We ran PBEsol calculations in the unnamed plane-wave code for 9 films that contain aluminium, and the table shows the resulting minimum direct gap and surface energy.

| crystal | crystal structure | film | minimum direct gap (eV) | surface energy (J/m²) |
|---|---|---|---|---|
| Al3InBAs5(11-20) | R3m | 3.9 Å | 1.6 | 0.47 |
| AlGaInAs3(10-10) | P6_3mc | 3.5 Å | 1.5 | 0.50 |
| Al2SbP(11-20) | P3m1 | 10.2 Å | 1.1 | 0.55 |
| Al2S3(10-10) | R-3c | 7.0 Å | 2.2 | 0.58 |
| AlGa2In2As5(11-20) | R3m | 6.2 Å | 0.6 | 0.65 |
| Al4SbP3(11-20) | R3m | 9.9 Å | 0.7 | 0.75 |
| AlAs(110) | zinc blende | 18.1 Å | 1.5 | 0.82 |
| AlGa2In2P5(010) | Cm | 6.0 Å | 0.8 | 0.85 |
| LaAlO3(11-20) | R-3c | 8.0 Å | 3.8 | 1.40 |

Knowing the surface energy of a crystal here tells you little about its minimum direct gap.